## Crystals of space group P2/c: band gap and lattice parameter a

Given below are band gap and lattice parameter a of 9 crystals of space group P2/c, as calculated with PBE+D3(BJ) using GPAW. The mean atomic mass is given by the chemical formula alone and was not calculated.

\begin{tabular}{lrrr}
\hline
crystal & band gap (eV) & a (Å) & mean atomic mass (u) \\
\hline
SnF4 & 3.6 & 5.3209 & 38.9 \\
TiCl4 & 2.4 & 6.0955 & 37.9 \\
MgCdCl4 & 4.0 & 6.2065 & 46.4 \\
HfCl4 & 3.9 & 6.3129 & 64.1 \\
SnCl4 & 2.3 & 6.3251 & 52.1 \\
ZrBr4 & 2.7 & 6.6734 & 82.2 \\
SnI4 & 0.3 & 7.0492 & 125.3 \\
ZrI4 & 1.7 & 7.1620 & 119.8 \\
HfI4 & 2.0 & 7.1659 & 137.2 \\
\hline
\end{tabular}

The largest band gap is found for MgCdCl4 (4.0 eV), the smallest for SnI4 (0.3 eV). Where the lattice parameter a is larger, the band gap is usually smaller. The trend is not followed by MgCdCl4 and SnF4. The lattice parameter a of MgCdCl4 is larger (6.2065 Å, against 5.3209 Å for SnF4), while the band gap of MgCdCl4, at 4.0 eV, is larger than the 3.6 eV of SnF4.